For 9 crystals that contain niobium I computed the maximum zone-centre phonon frequency without LO shift, volume per atom and Young's modulus with MACE-MPA-0. The calculations were carried out in MACE 0.3.16, and the table summarizes the results.

```
crystal         max. phonon at Γ, no LO shift (cm⁻¹)  volume per atom (Å³)  Young's modulus (GPa)
NbWSi4 (Cmmm)                                 401.71                  13.9                 403.20
NbV2Si6 (C222)                                407.83                  13.3                 354.06
NbVN2 (Pmm2)                                  540.16                  10.0                 335.71
Ta4NbV3C4 (Pm)                                605.41                  12.9                 250.42
Nb3CrN4 (C2/m)                                486.05                  10.5                 231.32
ZrNbO4 (R-3m)                                 505.08                  11.0                 225.75
NbV2CN2 (Pm)                                  618.84                  10.5                 212.31
NbMnGe4 (C2/m)                                212.24                  15.9                 144.36
HfNb3 (P2/m)                                  160.84                  19.2                  58.95
```

In this set, the maximum zone-centre phonon frequency without LO shift is highest for NbV2CN2 and lowest for HfNb3, at 618.84 cm⁻¹ and 160.84 cm⁻¹ respectively. The maximum zone-centre phonon frequency without LO shift and the volume per atom broadly run against each other in this table. A higher maximum zone-centre phonon frequency without LO shift usually comes with a smaller volume per atom. An exception is Ta4NbV3C4: its maximum zone-centre phonon frequency without LO shift of 605.41 cm⁻¹ is higher than that of Nb3CrN4 (486.05 cm⁻¹), but its volume per atom is larger, 12.9 Å³ compared with 10.5 Å³. Averaged over the 4 crystals that contain vanadium, the maximum zone-centre phonon frequency without LO shift is 543.06 cm⁻¹. For the other crystals the mean is 353.18 cm⁻¹.